## Work function and density of states near the Fermi level across films with (110) faces

Logged here are 10 films with (110) faces with their work function and density of states near the Fermi level, computed at the PW91 level using VASP. Before these calculations, all structures were relaxed with PBE.

| crystal | crystal structure | film | work function (eV) | DOS within 0.2 eV of the Fermi level (states/eV per atom) |
|---|---|---|---|---|
| LiInO(110) | P4/mmm | 4.3 Å | 3.8 | 0.2 |
| NiSi(110) | Pmmn | 8.9 Å | 4.8 | 0.3 |
| NbC(110) | zinc blende | 8.6 Å | 4.0 | 0.4 |
| CrAu4(110) | I4/m | 9.2 Å | 5.1 | 0.5 |
| LaIr2As2(110) | P4/nmm | 8.7 Å | 4.0 | 0.5 |
| AlNi(110) | CsCl type | 6.1 Å | 4.7 | 0.6 |
| CoN(110) | zinc blende | 6.0 Å | 5.1 | 0.8 |
| Mo(110) | bcc | 20.1 Å | 4.6 | 0.8 |
| AgSe(110) | zinc blende | 19.0 Å | 5.8 | 0.9 |
| AuPt(110) | – | 12 Å, Au at the surface | 5.6 | 0.9 |

On the whole, crystals with a larger work function also have a higher density of states near the Fermi level. The tendency is not without exceptions. CrAu4(110) goes against this: its work function is larger than that of Mo(110) (5.1 eV against 4.6 eV), yet its density of states near the Fermi level is lower (0.5 states/eV per atom against 0.8 states/eV per atom).